# The density of states near the Fermi level, formation energy and volume per atom of crystals of three elements

Listed here are 15 crystals of three elements with their density of states near the Fermi level, formation energy and volume per atom, all calculated with PBEsol using VASP.

| crystal | DOS within 0.2 eV of the Fermi level (states/eV per atom) | formation energy (eV/atom) | volume per atom (Å³) |
|---|---|---|---|
| ZrMoSe5 (I4mm) | 0.63 | -0.2322 | 40.118 |
| SiGe4Sn5 (Cm) | 0.07 | 0.0598 | 28.017 |
| Sc6FeTe2 (P-62m) | 1.08 | -0.6735 | 20.877 |
| La2PdSi6 (Amm2) | 0.36 | -0.5356 | 19.851 |
| ZrHfGe2 (P4/mmm) | 0.25 | -0.7293 | 19.566 |
| Li2Mg3Au (P-3m1) | 0.34 | -0.3205 | 17.779 |
| Zr2TiC (P6_3/mmc) | 0.63 | -0.3996 | 16.887 |
| ScVMo2 (P2/m) | 1.01 | 0.1266 | 15.694 |
| Mo2GeC (P-4m2) | 0.60 | 0.5295 | 15.583 |
| WSiGe (Cmcm) | 0.16 | -0.2123 | 14.152 |
| Al2CoPt (Pmc2_1) | 0.58 | -0.6279 | 13.472 |
| Ti4Si3C (Fmmm) | 0.55 | -0.2064 | 13.424 |
| Ni2AuPd (I-4m2) | 1.57 | 0.0623 | 13.184 |
| CaCuO2 (P4/mmm) | 0.18 | -1.8794 | 11.529 |
| SmB5C (P4mm) | 1.40 | -0.3409 | 9.484 |

Within this set of crystals, the formation energy cannot be read off from the density of states near the Fermi level. Of the crystals listed, Mo2GeC has the highest formation energy (0.5295 eV/atom) and CaCuO2 the lowest formation energy (-1.8794 eV/atom). The mean formation energy is 0.1413 eV/atom for the 3 crystals that contain molybdenum and -0.4836 eV/atom for the remainder.